### Calculated electron affinity, minimum direct gap and surface energy relative to the bulk and H2 for films that contain silicon

This table covers 9 films that contain silicon and gives electron affinity, minimum direct gap and surface energy relative to the bulk and H2 for each. The values come from PBE calculations run in SIESTA.

| crystal | crystal structure | film | electron affinity (eV) | minimum direct gap (eV) | surface energy against bulk and H2 (J/m²) |
|---|---|---|---|---|---|
| Si2Sn(11-20) | P3m1 | 6.2 Å, H-capped | 3.24 | 1.516 | 0.071 |
| Si2Ge(100) | C2/m | 11.8 Å, H-capped | 3.49 | 1.043 | 0.146 |
| Si3GeSn2(010) | Cm | 6.2 Å, H-capped | 3.39 | 1.276 | 0.093 |
| Si3Ge(100) | P2/m | 19.2 Å, H-capped | 3.84 | 0.907 | 0.109 |
| SiGe3(11-20) | R3m | 8.0 Å, H-capped | 3.27 | 1.339 | 0.186 |
| SiC(110) | zinc blende | 9.3 Å, H-capped | 3.05 | 2.049 | -0.176 |
| SiGe2(001) | Cmcm | 16.4 Å, H-capped | 3.87 | 0.351 | 0.160 |
| SiSn(110) | zinc blende | 12.7 Å, H-capped | 3.59 | 1.137 | 0.215 |
| SiGe(110) | zinc blende | 15.8 Å, H-capped | 3.41 | 0.995 | 0.137 |

Sort the rows by minimum direct gap, and the electron affinity mostly falls. Exceptions exist. Take SiSn(110): its minimum direct gap, 1.137 eV, is larger than that of SiGe(110), 0.995 eV. Yet its electron affinity, 3.59 eV, is larger than that of SiGe(110), 3.41 eV. Averaged over the 6 crystals that contain germanium, the minimum direct gap is 0.985 eV. Over all other crystals it is 1.567 eV. The largest minimum direct gap belongs to SiC(110) (2.049 eV), and the smallest minimum direct gap to SiGe2(001) (0.351 eV).